## Band gap, volume per atom and bulk modulus of crystals with the half-Heusler structure

The table below lists the band gap, volume per atom and bulk modulus of 14 crystals with the half-Heusler structure. I calculate all values with PBE in Quantum ESPRESSO 7.5.

```
crystal,band gap (eV),volume per atom (Å³),bulk modulus (GPa)
TiNiSi,0.8,14.45,157.46
TiCoAs,1.3,14.72,173.09
ZrCoP,1.3,15.42,167.34
LaOF,4.9,16.03,118.46
VFeSb,0.3,16.22,159.59
HfNiSi,0.7,16.22,150.21
NaBeAs,1.6,16.74,56.55
TaFeSb,0.9,17.58,174.95
LiZnAs,0.5,17.70,54.26
LiHgP,0.0,19.48,52.34
MnPtSb,0.0,20.16,110.43
YNiBi,0.2,22.78,79.87
YPdBi,0.0,25.37,78.57
YPtBi,0.0,25.53,88.46
```

The volume per atom ranges from 14.45 Å³ for TiNiSi up to 25.53 Å³ for YPtBi. The volume per atom and the band gap mostly run against each other. A larger volume per atom usually comes with a smaller band gap. Compare NaBeAs with TiNiSi. The volume per atom is 16.74 Å³ for NaBeAs and 14.45 Å³ for TiNiSi. The band gap is 1.6 eV and 0.8 eV. So NaBeAs has the larger volume per atom and yet the larger band gap. LaOF has a band gap of 4.9 eV and HfNiSi one of 0.7 eV, although their volume per atom is almost the same (16.03 Å³ and 16.22 Å³). The crystals that contain yttrium (3 of them) have a mean volume per atom of 24.56 Å³, the others one of 16.79 Å³. With one element going down a group (YNiBi 22.78 Å³, YPdBi 25.37 Å³, YPtBi 25.53 Å³), the volume per atom rises step by step.

Calculations with PBE usually give band gaps that are smaller than measured. With PBE, volumes are usually a little above the measured values, so the densities are a little too low.